**Table of density of states near the Fermi level, mean nearest-neighbour distance, maximum atomic spin moment and surface energy for films with (100) faces**

I ran PBEsol calculations in Quantum ESPRESSO 7.5 on 6 films with (100) faces to get their density of states near the Fermi level, mean nearest-neighbour distance, maximum atomic spin moment and surface energy. The table gives the results.

| crystal | crystal structure | film | DOS within 0.2 eV of the Fermi level (states/eV per atom) | mean nearest-neighbour distance (Å) | max. spin moment of an atom (μB) | surface energy (J/m²) |
|---|---|---|---|---|---|---|
| Mn2AlB2(100) | Cmmm | 5.7 Å | 0.54 | 1.9910 | 2.023 | 3.511 |
| MnCoAs(100) | P4/nmm | 3.6 Å | 1.15 | 2.3956 | 3.075 | 1.766 |
| MnFe6(100) | C2/m | 13.1 Å | 1.10 | 2.3970 | 2.689 | 3.085 |
| MnAs(100) | Pnma | 5.4 Å | 0.70 | 2.4213 | 2.992 | 2.017 |
| Co3Ag(100) | Pmmn | 8.2 Å | 1.06 | 2.4325 | 1.876 | 1.913 |
| CaMnSi(100) | P4/nmm | 7.8 Å | 0.59 | 2.5110 | 2.424 | 1.303 |

The mean nearest-neighbour distance ranges from 1.9910 Å for Mn2AlB2(100) to 2.5110 Å for CaMnSi(100). There is a tendency for the mean nearest-neighbour distance to be smaller in crystals whose surface energy is higher, but it does not hold for every pair. MnAs(100) does not fit this: its surface energy is higher than that of MnCoAs(100) (2.017 J/m² against 1.766 J/m²), yet its mean nearest-neighbour distance is larger (2.4213 Å against 2.3956 Å).